Calculated change in volume per atom and distance to the site's neighbours: point defects in crystals that contain germanium

Here 11 point defects in crystals that contain germanium are listed with change in volume per atom and distance to the site's neighbours. These values were calculated in VASP with revTPSS.

```
crystal     crystal structure                      defect  change in volume (%)  mean distance to neighbours (Å)
GeSnSb2                   R3m                      25% Se                  -4.4                            2.760
GeSn2Te2Se               P3m1                      25% In                  -1.8                            3.102
MnAlGe                 P4/nmm                      25% Si                  -1.4                            2.570
SiGe              zinc blende                    12.5% As                  -0.3                            2.450
ZrPtGe           half-Heusler  Ir-doped, cell of 24 atoms                   0.0                            2.637
Si3GeSn4                   Pm                      25% Sb                   0.6                            2.743
Si2GeSn                  P3m1                      25% Ga                   1.1                            2.478
SiGe3                   P-6m2  In-doped, cell of 32 atoms                   1.4                            2.547
SiGe6Sn5                 P3m1                    5.56% Sb                   1.6                            2.795
SiGe2Sn                  P3m1                      25% Bi                   2.3                            2.810
Si3GeSn2                 P3m1                      25% Bi                   3.5                            2.849
```

At 3.102 Å, GeSn2Te2Se with 25% In has the largest distance to the site's neighbours in the table. At the other end stands SiGe with 12.5% As, with 2.450 Å. Across this table, knowing the distance to the site's neighbours of a crystal says little about its change in volume per atom. For GeSnSb2 with 25% Se the distance to the site's neighbours is 2.760 Å, close to the 2.743 Å of Si3GeSn4 with 25% Sb. The change in volume per atom of GeSnSb2 with 25% Se, -4.4 %, differs clearly from the 0.6 % of Si3GeSn4 with 25% Sb. Crystals that contain tin number 7. Their distance to the site's neighbours averages 2.791 Å. The rest average 2.551 Å.